This table lists the band gaps of 12 crystals of space group P3m1 that contain sulfur, calculated with PBE in FLEUR MaX-R8.1. These calculations start from structures that were relaxed with PBEsol beforehand. The mean atomic mass column comes straight from the chemical formula, not from the calculations.

```
crystal,band gap (eV),mean atomic mass (u)
BePb2SeS2,0.000,94.42
Cd3TeS2,0.000,88.16
CaZn3S4,2.039,45.56
CdPb2SeS2,0.617,111.65
MgZn2SeS2,1.852,49.69
Hg3TeS2,0.000,132.25
Cd2Hg6Se3S5,0.000,114.10
Zn3TeS2,0.344,64.64
Mg2ZnCdS4,2.014,44.33
GaAgSO,0.000,56.41
Cd3SeS2,0.764,80.05
MgZn3S4,2.357,43.59
```

The band gap and the mean atomic mass mostly move in opposite directions, so a larger band gap usually means a lower mean atomic mass. Compare CdPb2SeS2 with GaAgSO. Although the band gap of CdPb2SeS2 is larger (0.617 eV against 0.000 eV), its mean atomic mass is higher, at 111.65 u against 56.41 u. The 3 crystals that contain magnesium have a mean band gap of 2.074 eV, the others one of 0.418 eV.